Runs with LDA+U in VASP give the band gap and net spin moment per atom of 7 crystals of three elements shown below. All structures were relaxed with PBEsol before these calculations.

```
crystal                band gap (eV)  net moment per atom (μB)
DyNiSb (half-Heusler)            0.0                      1.66
VAsF (Cmmm)                      0.0                      0.76
MnBi2Se4 (C2/m)                  0.5                      0.71
La2Mn2O7 (Fd-3m)                 0.9                      0.55
VNF (Cmmm)                       0.0                      0.33
ZnCr2O4 (I4_1/amd)               2.6                      0.00
Mg3MnO4 (C2/m)                   2.6                      0.00
```

Crystals with a larger net spin moment per atom tend to have a smaller band gap. Exceptions exist, among them MnBi2Se4 and VNF. The net spin moment per atom of MnBi2Se4 is larger (0.71 μB versus 0.33 μB), while its band gap is larger (0.5 eV versus 0.0 eV).